Listed in the table are the minimum direct gaps of 8 crystals of space group C2/c, computed with HSEsol using the VASP 6.6.1 code. The structures themselves come from an earlier relaxation with PBEsol, not from the method used for the properties. Do not mistake the mean atomic mass for a computed property, because it comes straight from the formula of each crystal.

```json
[
  {"crystal": "NiP2", "minimum direct gap (eV)": 1.307, "mean atomic mass (u)": 40.2},
  {"crystal": "SbO2", "minimum direct gap (eV)": 3.373, "mean atomic mass (u)": 51.3},
  {"crystal": "NaAlSi2O6", "minimum direct gap (eV)": 7.108, "mean atomic mass (u)": 20.2},
  {"crystal": "Bi2Te3", "minimum direct gap (eV)": 0.720, "mean atomic mass (u)": 160.2},
  {"crystal": "NaInSi2O6", "minimum direct gap (eV)": 5.561, "mean atomic mass (u)": 29.0},
  {"crystal": "NaScSi2O6", "minimum direct gap (eV)": 7.014, "mean atomic mass (u)": 22.0},
  {"crystal": "SrC2S2N2", "minimum direct gap (eV)": 4.938, "mean atomic mass (u)": 29.1},
  {"crystal": "ScTaO4", "minimum direct gap (eV)": 5.365, "mean atomic mass (u)": 48.3}
]
```

- As a rule, though not without exceptions, the crystals whose minimum direct gap is larger have a lower mean atomic mass.
- SbO2 and NiP2 are an example that does not fit. Although the minimum direct gap of SbO2 is larger (3.373 eV, versus 1.307 eV for NiP2), its mean atomic mass is higher (51.3 u, versus 40.2 u).
- NaAlSi2O6 stands out with the largest minimum direct gap in the table (7.108 eV), while the smallest minimum direct gap belongs to Bi2Te3 (0.720 eV).